## Calculated elastic constant C13, elastic constant C12 and volume per atom of crystals that contain indium

The table lists the elastic constant C13, elastic constant C12 and volume per atom of 12 crystals that contain indium, calculated with HSE06 in the unnamed plane-wave code. Unlike the other columns, the mean atomic mass was derived from the chemical formula rather than from the calculations.

```
crystal    structure  C13 (GPa)  C12 (GPa)  volume per atom (Å³)  mean atomic mass (u)
Ta3In         P4/mmm        122        150                 18.69                164.42
InNiAuSn        P3m1         77         86                 19.57                122.30
In4CuPd       P4/mmm         50         47                 21.55                104.87
In4CoPd       P4/mmm         69         69                 20.55                104.11
In2Co         P4/mmm         60         43                 19.00                 96.19
InAgSe2         R-3m         43         46                 22.69                 95.16
KInSe2          R-3m         22         33                 27.39                 77.97
InNi3         I4/mmm        157        111                 12.63                 72.72
V2In          I4/mmm         92        121                 15.72                 72.23
InSb2BrO4     P4/mmm         35        121                 15.71                 62.78
InIrO4        I4_1md        166         44                 11.63                 61.84
GaIn4N5         R-3m        100        154                 11.85                 59.90
```

In most cases, a higher elastic constant C13 was accompanied by a smaller volume per atom. An exception was InNiAuSn, whose elastic constant C13 of 77 GPa exceeded the 35 GPa of InSb2BrO4, while its volume per atom of 19.57 Å³ was larger than the 15.71 Å³ of InSb2BrO4. The elastic constant C13 was highest for InIrO4 (166 GPa) and lowest for KInSe2 (22 GPa).